Survey of crystals that contain phosphorus: density of states near the Fermi level, mean nearest-neighbour distance and formation energy

This table gives calculated density of states near the Fermi level, mean nearest-neighbour distance and formation energy for 10 crystals that contain phosphorus. The method is AM05, and the program is VASP 6.6.1.

| crystal | DOS within 0.2 eV of the Fermi level (states/eV per atom) | mean nearest-neighbour distance (Å) | formation energy (eV/atom) |
|---|---|---|---|
| ZrRuP (P-62m) | 0.63 | 2.5226 | -1.20 |
| CaNi2P2 (I4/mmm) | 0.42 | 2.3956 | -0.93 |
| Sr2NiCuP2 (P-6m2) | 0.38 | 2.5713 | -0.83 |
| LaPbP (P-6m2) | 0.51 | 2.9655 | -0.53 |
| BaPbP (P-6m2) | 0.39 | 3.0882 | -0.51 |
| SrPbP (P-6m2) | 0.35 | 3.0236 | -0.42 |
| TaP (P-62m) | 0.40 | 2.4139 | -0.35 |
| In5Sb4P (R3m) | 0.05 | 2.7429 | -0.09 |
| Zn3P2 (Pn-3m) | 0.12 | 2.4334 | 0.01 |
| In3BP2N2 (P-4m2) | 0.12 | 2.1235 | 0.07 |

The largest mean nearest-neighbour distance belongs to BaPbP (3.0882 Å), the smallest mean nearest-neighbour distance to In3BP2N2 (2.1235 Å). Sorting by formation energy leaves the mean nearest-neighbour distance without a recognisable pattern.